Below are 10 crystals that contain niobium. We calculated their density, mean nearest-neighbour distance and maximum atomic spin moment with PBEsol, using VASP 6.6.1. Note the difference: the mean atomic mass is not computed. It is fixed by the formula.

<table>
<tr><th>crystal</th><th>density (g/cm³)</th><th>mean atomic mass (u)</th><th>mean nearest-neighbour distance (Å)</th><th>max. spin moment of an atom (μB)</th></tr>
<tr><td>Zr4Hf2TiNbO16 (Imm2)</td><td>6.333</td><td>46.61</td><td>2.0359</td><td>0.333</td></tr>
<tr><td>TiNbO4 (Pnc2)</td><td>5.176</td><td>34.13</td><td>1.9398</td><td>0.457</td></tr>
<tr><td>Nb2CrWN4 (Pmm2)</td><td>10.030</td><td>59.71</td><td>2.1465</td><td>1.118</td></tr>
<tr><td>Nb2CrWN4 (Fmm2)</td><td>10.012</td><td>59.71</td><td>2.1335</td><td>1.342</td></tr>
<tr><td>ScNb2VO8 (C222)</td><td>4.553</td><td>34.14</td><td>1.9766</td><td>1.452</td></tr>
<tr><td>HfNb2VO8 (Cmmm)</td><td>6.586</td><td>45.27</td><td>2.0075</td><td>1.765</td></tr>
<tr><td>NbMnN (I4_1md)</td><td>7.892</td><td>53.95</td><td>1.9978</td><td>2.011</td></tr>
<tr><td>Hf2Nb2CrN5 (I4/mmm)</td><td>10.473</td><td>66.48</td><td>2.1136</td><td>2.443</td></tr>
<tr><td>NbFe6Pb6 (P6/mmm)</td><td>12.004</td><td>128.55</td><td>2.7489</td><td>2.444</td></tr>
<tr><td>Li3NbCo2O6 (C2/m)</td><td>4.927</td><td>27.30</td><td>1.9822</td><td>2.526</td></tr>
</table>

The density does not tell you much about the maximum atomic spin moment here. We see no clear trend. The maximum atomic spin moment spans from 0.333 μB for Zr4Hf2TiNbO16 to 2.526 μB for Li3NbCo2O6.